## Density, formation energy, mean nearest-neighbour distance and density of states near the Fermi level for a set of crystals that contain hafnium

Below are 18 crystals that contain hafnium with their density, formation energy, mean nearest-neighbour distance and density of states near the Fermi level, as calculated using VASP with PBEsol.

| crystal | structure | density (g/cm³) | formation energy (eV/atom) | mean nearest-neighbour distance (Å) | DOS within 0.2 eV of the Fermi level (states/eV per atom) |
|---|---|---|---|---|---|
| HfNbSe4 | P-4m2 | 7.43 | -0.702 | 2.63 | 0.8 |
| HfSi2 | Cmcm | 8.17 | -0.665 | 2.55 | 0.2 |
| HfTaV2Si4 | Pmmm | 8.22 | -0.353 | 2.53 | 0.6 |
| Sc2HfNbAg4 | Pmm2 | 9.00 | -0.009 | 2.88 | 1.0 |
| HfCrSb2 | P-3m1 | 9.08 | -0.194 | 2.74 | 0.6 |
| Zr2HfNb2N5 | Cm | 9.14 | -1.684 | 2.19 | 0.3 |
| Hf3NiSi4 | Pm | 9.29 | -0.637 | 2.47 | 0.5 |
| ZrHfNbN3 | Imm2 | 9.99 | -1.737 | 2.21 | 0.3 |
| ZrHfN | Cmmm | 10.21 | -1.403 | 2.23 | 0.5 |
| ZrHfN | Pmn2_1 | 10.22 | -1.408 | 2.23 | 0.5 |
| HfSi | Pnma | 10.28 | -0.903 | 2.57 | 0.2 |
| HfAl2Pt | Pmc2_1 | 10.73 | -0.542 | 2.70 | 0.6 |
| ScHfGaAu | F-43m | 10.94 | -0.531 | 2.89 | 1.3 |
| Zr2Hf3N5 | Immm | 11.36 | -1.980 | 2.24 | 0.3 |
| ZrHf2CN2 | P-3m1 | 11.46 | -1.696 | 2.27 | 0.3 |
| Hf4CN3 | R-3m | 13.79 | -1.773 | 2.25 | 0.3 |
| Hf2Ta3C5 | R-3m | 13.97 | -0.855 | 2.24 | 0.3 |
| HfCo2W | P4/mmm | 14.54 | -0.062 | 2.61 | 1.0 |

At the top of the mean nearest-neighbour distance range sits ScHfGaAu with 2.89 Å. At the bottom is Zr2HfNb2N5 with 2.19 Å. As a general tendency, a higher formation energy goes with a larger mean nearest-neighbour distance in this table.

Compare HfTaV2Si4 with HfNbSe4. The formation energy of HfTaV2Si4 is higher (-0.353 eV/atom against -0.702 eV/atom), yet its mean nearest-neighbour distance (2.53 Å) is smaller than that of HfNbSe4 (2.63 Å). The same break in the pattern appears for Zr2HfNb2N5 and Zr2Hf3N5. Zr2HfNb2N5's formation energy is higher, at -1.684 eV/atom against -1.980 eV/atom, whereas Zr2HfNb2N5's mean nearest-neighbour distance is smaller, at 2.19 Å against 2.24 Å.